Using r2SCAN as implemented in VASP 6.6.1, the mean nearest-neighbour distance and band gap of 7 single layers were calculated. The results are shown below.

```
crystal       mean nearest-neighbour distance (Å)  band gap (eV)
NbPtTe2S2                                   2.501           0.00
GaN                                         1.841           2.71
Ti2PTe2                                     2.605           0.00
Ga3Hg3Te2Se4                                2.525           0.00
Hf2V2Te3SeS4                                2.529           0.00
PtMoTeSe3                                   2.512           0.29
PtMoSe4                                     2.534           0.00
```

Among these crystals, Ti2PTe2 has the largest mean nearest-neighbour distance, at 2.605 Å, and GaN the smallest, at 1.841 Å. Crystals with a larger band gap mostly have a smaller mean nearest-neighbour distance. For PtMoTeSe3 (band gap 0.29 eV, mean nearest-neighbour distance 2.512 Å) and NbPtTe2S2 (band gap 0.00 eV, mean nearest-neighbour distance 2.501 Å), the tendency fails: the larger band gap belongs to PtMoTeSe3, yet its mean nearest-neighbour distance is larger.